Calculated density of states near the Fermi level, distance to the site's neighbours and change in volume per atom (method HSE06, code unnamed) are tabulated for 16 point defects in crystals that contain platinum.

```
crystal   crystal structure                      defect  DOS within 0.4 eV of the Fermi level (states/eV per atom)  mean distance to neighbours (Å)  change in volume (%)
AlPt                  P2_13  Si-doped, cell of 32 atoms                                                      0.080                             2.56                 -0.27
AgPtBi2               P-3m1  Si-doped, cell of 36 atoms                                                      0.302                             2.58                 -2.01
In2Pt          antifluorite                     2.5% Ga                                                      0.339                             2.66                 -0.44
Mg2Pt                I4/mcm  Mn-doped, cell of 24 atoms                                                      0.263                             2.70                 -0.39
Pt5Rh                P4/mmm  Cu-doped, cell of 54 atoms                                                      1.024                             2.71                 -0.39
Pt2Si                  P31m  Ni-doped, cell of 27 atoms                                                      0.143                             2.72                 -0.92
Al2Pt          antifluorite  Sn-doped, cell of 48 atoms                                                      0.309                             2.78                  1.57
V3Pt                  Pm-3n  Mo-doped, cell of 32 atoms                                                      0.786                             2.79                  0.62
VPt3                 I4/mmm                     3.7% Au                                                      0.582                             2.79                  0.12
AlPt2                  Pnma                    12.5% Pd                                                      0.275                             2.79                 -0.20
TiPt3              P6_3/mmc                    2.78% Au                                                      0.271                             2.80                  0.33
Pt                      fcc  Lu-doped, cell of 36 atoms                                                      1.063                             2.80                  1.12
PtSi                   Pnma                    12.5% Pb                                                      0.204                             2.81                  5.81
MgPd2Pt5             I4/mmm  In-doped, cell of 32 atoms                                                      0.603                             2.81                  0.95
Ag3Pt            Cu3Au type  Co-doped, cell of 32 atoms                                                      0.216                             2.87                 -0.10
ScInPdPt              F-43m  Tl-doped, cell of 32 atoms                                                      0.382                             2.88                  0.33
```

PtSi with 12.5% Pb marks the upper end of the change in volume per atom range with 5.81 %, and Si-doped AgPtBi2 the lower end with -2.01 %. The distance to the site's neighbours follows the change in volume per atom in most cases: a larger change in volume per atom, a larger distance to the site's neighbours. Sn-doped Al2Pt and Co-doped Ag3Pt do not follow this: Sn-doped Al2Pt has the larger change in volume per atom (1.57 % against -0.10 %), but its distance to the site's neighbours is smaller (2.78 Å against 2.87 Å).